Computed Poisson's ratio and Young's modulus across crystals of two elements

This table covers 11 crystals of two elements. It shows Poisson's ratio and Young's modulus. Each value is a PBE+D3 result from CP2K.

\begin{tabular}{lrr}
\hline
crystal & Poisson's ratio & Young's modulus (GPa) \\
\hline
LaSn3 (Cu3Au type) & 0.292 & 71.9 \\
BaHg (CsCl type) & 0.262 & 37.0 \\
SrCd (CsCl type) & 0.242 & 36.0 \\
InTe (R3m) & 0.267 & 30.8 \\
SrTl (CsCl type) & 0.243 & 35.8 \\
BiTe (P-3m1) & 0.232 & 58.5 \\
InTe (NiAs type) & 0.268 & 60.4 \\
MgO (rock salt) & 0.171 & 299.9 \\
LaPb3 (Cu3Au type) & 0.318 & 54.3 \\
Ba2S3 (I4\_1md) & 0.320 & 37.7 \\
GaN (zinc blende) & 0.257 & 257.2 \\
\hline
\end{tabular}

Compare Poisson's ratio with Young's modulus. No clear pattern emerges in this table.